**The volume per atom and density of crystals of two elements**

Calculations with MACE-MPA-0 in MACE yield the volume per atom and density of the 11 crystals of two elements in the table. Only the mean atomic mass is taken directly from the formula.

| crystal | mean atomic mass (u) | volume per atom (Å³) | density (g/cm³) |
|---|---|---|---|
| Ir2N (antifluorite) | 132.8 | 11.990 | 18.394 |
| AlIr (P3m1) | 109.6 | 14.428 | 12.614 |
| Ni2Ge (P6_3/mmc) | 63.3 | 11.873 | 8.859 |
| Ga3Co (P4_2/mnm) | 67.0 | 15.654 | 7.110 |
| TiGe (Cmcm) | 60.2 | 16.041 | 6.237 |
| Al2Cu (P-3m1) | 39.2 | 14.719 | 4.419 |
| Mg5Au (R32) | 53.1 | 20.403 | 4.320 |
| SrCd (R-3m) | 100.0 | 39.385 | 4.217 |
| TiSi2 (Immm) | 34.7 | 13.803 | 4.172 |
| Mg3As2 (Pn-3m) | 44.6 | 24.446 | 3.026 |
| Si7C (R3m) | 26.1 | 18.007 | 2.405 |

At the extremes of volume per atom stand SrCd with 39.385 Å³ and Ni2Ge with 11.873 Å³. As a tendency, crystals whose volume per atom is larger have a lower density. An exception is TiGe: its volume per atom is larger than that of TiSi2 (16.041 Å³ against 13.803 Å³), yet its density is higher (6.237 g/cm³ against 4.172 g/cm³). The higher density of TiGe compared with TiSi2, despite more volume per atom, follows from its heavier atoms, 60.2 u on average against 34.7 u. Density being mean atomic mass divided by volume per atom, the mass difference prevails. Ir2N and Ni2Ge have nearly the same volume per atom, 11.990 Å³ and 11.873 Å³, but clearly different values of density, 18.394 g/cm³ and 8.859 g/cm³.